**Table of band gap, electron affinity and ionisation energy for sheets that contain tellurium**

For 7 sheets that contain tellurium, band gap, electron affinity and ionisation energy were computed at the HSE06 level with VASP, as listed below. The calculations used structures previously relaxed with r2SCAN+D3(BJ).

| crystal | form | band gap (eV) | electron affinity (eV) | ionisation energy (eV) |
|---|---|---|---|---|
| Sb2TeSe2 | parallel, Se over Te | 0.90 | 4.64 | 5.536 |
| CrSiTe3 | 2 layers | 0.93 | 4.42 | 5.345 |
| Bi4Sb2Te9 | 2 layers | 0.88 | 4.35 | 5.228 |
| Sb6Te7Se2 | 2 layers | 0.75 | 4.35 | 5.101 |
| ThTe2I2 | 2 layers | 1.85 | 4.05 | 5.902 |
| InTe | parallel, Te over a hollow | 1.63 | 3.78 | 5.408 |
| MoTeSe | 3 layers | 1.48 | 3.76 | 5.235 |

The band gap ranges from 0.75 eV for Sb6Te7Se2 to 1.85 eV for ThTe2I2. As a rule, the entries with larger band gaps also show higher ionisation energies. The trend breaks for MoTeSe and Sb2TeSe2. Although the band gap of MoTeSe is larger, at 1.48 eV against 0.90 eV, its ionisation energy of 5.235 eV is lower than the 5.536 eV of Sb2TeSe2. For the remaining entries the mean band gap is 1.47 eV, against 0.84 eV for the 3 that contain antimony.